This page collects calculated energy above the bulk and density of states near the Fermi level for 12 sheets that contain tellurium. The calculations used PBE+D3(BJ) in VASP 6.6.1.

| crystal | form | energy above the bulk (J/m²) | DOS within 0.2 eV of the Fermi level (states/eV per atom) |
|---|---|---|---|
| SiSnTe2S2 | 2 layers | 0.4 | 0.364 |
| LaLuTe6 | single layer | 0.4 | 0.232 |
| Mn4TeSe3 | single layer | 0.5 | 0.510 |
| VAlTe2Se2 | single layer | 0.5 | 0.472 |
| SrZrTe6 | single layer | 0.5 | 0.356 |
| ZrTi2SnTe8 | 3 layers | 0.6 | 0.459 |
| TaNbTe2Se2 | single layer | 0.6 | 0.847 |
| Ti2PTe2 | 2 layers | 0.7 | 0.484 |
| ReTeS | 4 layers | 0.7 | 0.795 |
| Ni2TeS | single layer | 0.8 | 0.644 |
| Ni2TeSe | single layer | 0.8 | 0.946 |
| PtTeS | 2 layers | 1.1 | 0.749 |

A higher energy above the bulk mostly goes with a higher density of states near the Fermi level here. An example against the trend: Ni2TeS has an energy above the bulk of 0.8 J/m², TaNbTe2Se2 one of 0.6 J/m². The density of states near the Fermi level of Ni2TeS is 0.644 states/eV per atom, which is lower than 0.847 states/eV per atom for TaNbTe2Se2. ZrTi2SnTe8 and Mn4TeSe3 are another exception. ZrTi2SnTe8 has the higher energy above the bulk, with 0.6 J/m² against 0.5 J/m². Yet its density of states near the Fermi level is lower, with 0.459 states/eV per atom against 0.510 states/eV per atom. Of all entries, Ni2TeSe has the highest density of states near the Fermi level, 0.946 states/eV per atom. LaLuTe6 has the lowest one, 0.232 states/eV per atom.